We consider here 6 crystals of space group Pbcn, whose volume per atom and shortest interatomic distance were computed with PBEsol in the unnamed plane-wave code and are listed in the table that follows. The mean atomic mass is not a result of the calculations but follows directly from the chemical formula.

| crystal | mean atomic mass (u) | volume per atom (Å³) | shortest distance (Å) |
|---|---|---|---|
| PbO2 | 79.73 | 13.72 | 2.144 |
| W2C | 126.56 | 12.30 | 2.096 |
| Mo2C | 67.97 | 12.20 | 2.084 |
| MgH2 | 8.77 | 9.85 | 1.904 |
| TiO2 | 26.62 | 10.14 | 1.867 |
| SiO2 | 20.03 | 7.71 | 1.769 |

The volume per atom is largest for PbO2, with 13.72 Å³, and smallest for SiO2, with 7.71 Å³. Taken as a whole, the table shows the volume per atom increasing with the shortest interatomic distance, albeit not in every case. The tendency does not hold for MgH2 and TiO2. Although the shortest interatomic distance of MgH2 is larger (1.904 Å as against 1.867 Å), its volume per atom of 9.85 Å³ is smaller than the 10.14 Å³ of TiO2.